Below are calculated values of the band gaps for 10 crystals that contain lutetium, obtained with optB88-vdW in CP2K. We took structures that had already been relaxed with PBEsol. The column of mean atomic masses is derived from the formulas, not from the calculations.

```json
[
  {"crystal": "LuYPt2Sb2", "structure": "P-4m2", "mean atomic mass (u)": 149.6, "band gap (eV)": 0.2},
  {"crystal": "LuScInN3", "structure": "I4mm", "mean atomic mass (u)": 62.8, "band gap (eV)": 0.5},
  {"crystal": "LuY3Pt4Sb4", "structure": "P-43m", "mean atomic mass (u)": 142.4, "band gap (eV)": 0.3},
  {"crystal": "KLuF4", "structure": "R-3m", "mean atomic mass (u)": 48.3, "band gap (eV)": 6.5},
  {"crystal": "LuF3", "structure": "P-3c1", "mean atomic mass (u)": 58.0, "band gap (eV)": 7.9},
  {"crystal": "LuPtSb", "structure": "half-Heusler", "mean atomic mass (u)": 163.9, "band gap (eV)": 0.0},
  {"crystal": "LaLuO3", "structure": "P3m1", "mean atomic mass (u)": 72.4, "band gap (eV)": 4.1},
  {"crystal": "Lu2Ni12P7", "structure": "P-6", "mean atomic mass (u)": 60.5, "band gap (eV)": 0.0},
  {"crystal": "LuNiSb", "structure": "half-Heusler", "mean atomic mass (u)": 118.5, "band gap (eV)": 0.2},
  {"crystal": "LuVO4", "structure": "I4_1/amd", "mean atomic mass (u)": 48.3, "band gap (eV)": 2.9}
]
```

On the whole, crystals with a higher mean atomic mass tend to have a smaller band gap, although the trend is not without exceptions. LuY3Pt4Sb4 and Lu2Ni12P7 go against this tendency: with a mean atomic mass of 142.4 u, LuY3Pt4Sb4 exceeds Lu2Ni12P7 (60.5 u) in this respect, yet its band gap, 0.3 eV, is larger than that of Lu2Ni12P7, 0.0 eV. Averaged over the 4 crystals that contain antimony, the band gap is 0.2 eV, whereas the remaining crystals average 3.6 eV.